The table below lists the change in volume per atom and distance to the site's neighbours of 8 point defects in crystals that contain germanium, all calculated with PET-OMat-S in UPET.

```
crystal	crystal structure	defect	change in volume (%)	mean distance to neighbours (Å)
GeO2	rutile	N-doped, cell of 24 atoms	0.794	1.94
Ge	diamond	As-doped, cell of 54 atoms	0.260	2.55
ThGeSe	I4/mmm	25% Cl	-0.514	3.09
Si7Ge	Cm	2.38% Al	0.711	2.44
Si3Ge	P2_1/m	12.5% P	-0.796	2.41
SiGe	zinc blende	Al-doped, cell of 32 atoms	0.740	2.47
LaAl2Ge2	P-3m1	Si-doped, cell of 30 atoms	-0.357	2.53
Ge5Sn3	P-43m	8.33% C	-5.142	2.11
```

In this set of crystals, knowing the distance to the site's neighbours tells us little about the change in volume per atom.